Calculated density, formation energy and volume per atom of crystals that contain barium

For 9 crystals that contain barium, the density, formation energy and volume per atom were calculated with PBEsol, using GPAW, and the results are collected in the following table. Unlike the other columns, the mean atomic mass is obtained from the formula alone and was not calculated. It should be kept in mind that such calculations cannot establish whether every crystal listed can be made. Some are known only on paper.

```
crystal     structure  density (g/cm³)  formation energy (eV/atom)  volume per atom (Å³)  mean atomic mass (u)
BaSrRu2O6        Amm2            6.979                       -1.78                12.446                 52.31
BaZr2PbO6        Pmm2            7.146                       -2.96                14.476                 62.30
Ba2NbPbO6      P4/mmm            7.351                       -2.41                15.152                 67.08
Ba3SrBi2O9      P-3m1            7.132                       -2.04                16.478                 70.77
BaPd2AsP         P4mm            7.306                       -0.80                20.730                 91.21
BaLaAl2Si2     P6/mmm            4.252                       -0.40                25.147                 64.40
BaCaMg4Sb4       P2/m            4.255                       -0.74                29.725                 76.17
BaLiSb       P6_3/mmc            4.769                       -0.96                30.876                 88.68
Ba3BiN       P6_3/mmc            6.359                       -0.87                33.163                127.00
```

Of the crystals listed, Ba2NbPbO6 has the highest density (7.351 g/cm³), while BaLaAl2Si2 has the lowest density (4.252 g/cm³). A tendency can be seen in the table: where the density is higher, the formation energy is usually lower. Exceptions do occur. For BaPd2AsP, a density of 7.306 g/cm³ is found together with a formation energy of -0.80 eV/atom, and for BaSrRu2O6, a density of 6.979 g/cm³ together with a formation energy of -1.78 eV/atom. Thus BaPd2AsP has the higher density, but its formation energy is higher.